Sheets that contain sulfur, calculated mean nearest-neighbour distance, minimum direct gap and interlayer binding energy

The table lists the mean nearest-neighbour distance, minimum direct gap and interlayer binding energy of 6 sheets that contain sulfur, calculated with LDA in CP2K.

| crystal | form | mean nearest-neighbour distance (Å) | minimum direct gap (eV) | binding energy of the two layers (J/m²) |
|---|---|---|---|---|
| MoS2 | parallel, S over a hollow | 2.39 | 1.8 | 0.3767 |
| ZrS2 | parallel, S over Zr | 2.53 | 1.5 | 0.2264 |
| GaSbSe2S | parallel, Se over S | 2.60 | 1.1 | 0.1075 |
| SnS2 | parallel, S over S | 2.55 | 1.7 | 0.0825 |
| Ga2SeS | turned 180°, Se over S | 2.38 | 1.9 | 0.0775 |
| In2SeS | turned 180°, S over Se | 2.56 | 1.3 | 0.0772 |

Of the crystals listed, Ga2SeS has the largest minimum direct gap (1.9 eV) and GaSbSe2S the smallest (1.1 eV). The table shows a tendency for the mean nearest-neighbour distance and the minimum direct gap to vary in opposite directions. SnS2 and ZrS2 are one exception. SnS2 has the larger mean nearest-neighbour distance of the two, 2.55 Å compared with 2.53 Å, while its minimum direct gap, 1.7 eV, is larger than that of ZrS2, 1.5 eV.